Below, 9 point defects in crystals that contain sulfur are listed together with their maximum shift of a host atom and outward shift of the neighbours. All values were obtained from calculations with PBE+D3(BJ) in the unnamed plane-wave code.

```
crystal	crystal structure	defect	max. shift of a host atom (Å)	mean outward shift of neighbours (Å)
TiSn3Se4S4	P3m1	Ti vacancy, cell of 47 atoms	1.1	0.3
Hf3Se5S	P3m1	S vacancy, cell of 62 atoms	0.4	0.4
Mo2Se3S	P3m1	Mo vacancy (next to 3 S and 3 Se), cell of 23 atoms	0.1	0.0
PtSnSe3S	P3m1	Pt-on-Se antisite (site 3 of 3), cell of 24 atoms	0.2	-0.2
HfNbS4	P-3m1	Nb vacancy, cell of 23 atoms	0.2	0.0
GaIn3Se3S	P3m1	Ga-on-S antisite, cell of 32 atoms	0.1	-0.1
ZrMoS4	P-6m2	S vacancy (next to 3 Mo), cell of 53 atoms	0.3	0.0
GaS	P6_3mc	Ga vacancy (site 2 of 4), cell of 47 atoms	1.2	-0.6
ZrTiS4	P-3m1	Zr-on-Ti antisite, cell of 24 atoms	0.1	0.1
```

In the present data, the outward shift of the neighbours and the maximum shift of a host atom are not related in any evident way. With 0.4 Å, the outward shift of the neighbours of the S vacancy in Hf3Se5S is the largest in the table. That of the Ga vacancy in GaS, -0.6 Å, is the smallest.